# Minimum optical phonon frequency, Young's modulus and maximum zone-centre phonon frequency without LO shift in crystals of space group Amm2 from calculations

Here, 16 crystals of space group Amm2 are listed with their minimum optical phonon frequency, Young's modulus and maximum zone-centre phonon frequency without LO shift. Each value was computed with PET-OMAD-S in UPET.

```
crystal     min. optical phonon at Γ (cm⁻¹)  Young's modulus (GPa)  max. phonon at Γ, no LO shift (cm⁻¹)
GeSnSbCl                               42.4                     55                                   162
Ca2GaIn                                84.4                     56                                   195
Cu3Au3Bi2                              27.7                     42                                   196
NaAgCl2                                28.6                     20                                   210
Sr2Zn5Pt5                              54.9                    110                                   248
ZrTiCu2                               116.7                     71                                   253
Ga2In2SbP3                             40.3                     77                                   323
ZnAl4Ag2Pd                             27.8                     70                                   343
Al4Sb3As                               50.6                     76                                   349
HfVSi4                                140.8                    211                                   455
ZrHfRe2Si2                             83.6                    321                                   464
Ti2NbCN2                              133.0                    396                                   663
Si15C                                 102.6                    139                                   665
TiW2CN2                               127.5                    462                                   666
LiB2C4                                241.1                    189                                  1251
KBC7                                   62.6                    162                                  1475
```

Most crystals with a higher Young's modulus also show a higher maximum zone-centre phonon frequency without LO shift. This does not have to hold for every pair. The trend does not hold for Ti2NbCN2 and KBC7. Ti2NbCN2 has a Young's modulus of 396 GPa, while KBC7 has 162 GPa. However, Ti2NbCN2 has a maximum zone-centre phonon frequency without LO shift of 663 cm⁻¹, which is lower than the 1475 cm⁻¹ of KBC7.